**Point defects in crystals that contain cobalt: density of states near the Fermi level and maximum atomic spin moment**

We calculated density of states near the Fermi level and maximum atomic spin moment for 12 point defects in crystals that contain cobalt. All values come from PBE calculations carried out in VASP. The geometries of the crystals come from an earlier relaxation with PBEsol.

```
crystal      crystal structure                                      defect  DOS within 0.4 eV of the Fermi level (states/eV per atom)  max. spin moment of an atom (μB)
MnGaCo2                Heusler                  Ti-doped, cell of 32 atoms                                                       0.55                              2.73
La2Co3                    Cmce                                    16.7% Fe                                                       1.07                              1.81
Co                         fcc                Co vacancy, cell of 26 atoms                                                       1.12                              1.70
Co2Cu                     P2/m                                      25% Pd                                                       1.13                              1.69
Co4Cu3                    P3m1                                    12.5% Ni                                                       0.77                              1.60
CoSbS                   Pmn2_1                  Mn-doped, cell of 24 atoms                                                       0.32                              1.45
Cd2Co3Ni3N2               Pmmm                                       25% O                                                       0.82                              1.11
Al2Co3Ir3                P-6m2                                    11.1% Ni                                                       1.23                              1.06
BeCo2Si                Heusler         Co-on-Be antisite, cell of 32 atoms                                                       0.58                              1.00
ZrTiCoSi2                I-4m2                                      20% Ta                                                       0.82                              0.82
Zn11Co2                  I-43m  Zn vacancy (site 2 of 3), cell of 25 atoms                                                       0.48                              0.45
TiNbCo4                  F-43m         Nb-on-Ti antisite, cell of 24 atoms                                                       1.46                              0.29
```

Within this set, there is no evident tendency linking maximum atomic spin moment with density of states near the Fermi level. Of all the entries, Ti-doped MnGaCo2 reaches the largest maximum atomic spin moment and the Nb-on-Ti antisite in TiNbCo4 the smallest, with 2.73 μB and 0.29 μB respectively.